**A table of electron affinity, net spin moment per atom, ionisation energy and band gap for sheets that contain chromium**

This table gathers 6 sheets that contain chromium and gives the electron affinity, net spin moment per atom, ionisation energy and band gap of each, as r2SCAN predicts them in VASP 6.6.1. The atomic positions and cell shapes are relaxed beforehand with PBE.

| crystal | electron affinity (eV) | net moment per atom (μB) | ionisation energy (eV) | band gap (eV) |
|---|---|---|---|---|
| CrBr3 | 4.94 | 0.75 | 7.0 | 2.106 |
| CrCl3 | 5.00 | 0.00 | 7.7 | 2.653 |
| CrSBr | 5.58 | 1.00 | 6.6 | 1.018 |
| CrCoS2Br2 | 5.80 | 0.50 | 6.3 | 0.545 |
| Cr3CoS4Br4 | 5.88 | 0.75 | 6.4 | 0.551 |
| CrCo3S4Br4 | 5.95 | 0.25 | 6.2 | 0.217 |

No crystal here has a band gap above that of CrCl3, 2.653 eV, and none falls below that of CrCo3S4Br4, 0.217 eV. The ranking by band gap and the ranking by ionisation energy agree completely. The 3 crystals that contain cobalt have a mean band gap of 0.438 eV, while the others average 1.926 eV.